## Crystals of three elements: minimum direct gaps

Using VASP with HSE06+D3(BJ), we computed the minimum direct gaps of 10 crystals of three elements. The table gives the values. All calculations started from structures that had been relaxed with PBEsol. The mean atomic mass was not a result of the calculations. It follows from the formula.

```
crystal          minimum direct gap (eV)  mean atomic mass (u)
MgZn5S6 (P3m1)                     3.525                 45.30
NaCuO (I4/mmm)                     2.840                 34.18
GeSnN2 (Ima2)                      2.054                 54.84
GaInAs2 (R3m)                      0.468                 83.60
GaAlSb2 (R3m)                      1.057                 85.06
Be2BiI (P3m1)                      0.371                 88.48
SrCaO2 (P-6m2)                     4.901                 39.92
HgCdTe2 (P3m1)                     0.616                142.05
Zn4CdS5 (R3m)                      2.830                 53.42
GaIn2P3 (I-4m2)                    1.738                 65.38
```

The mean atomic mass and the minimum direct gap mostly moved in opposite directions: where the mean atomic mass was higher, the minimum direct gap was usually smaller. The trend did not hold for MgZn5S6 and NaCuO: MgZn5S6 had the higher mean atomic mass (45.30 u, against 34.18 u for NaCuO), but its minimum direct gap, 3.525 eV, was larger than that of NaCuO, 2.840 eV. The mean minimum direct gap was 1.088 eV among the 3 crystals that contain gallium and 2.448 eV among the rest.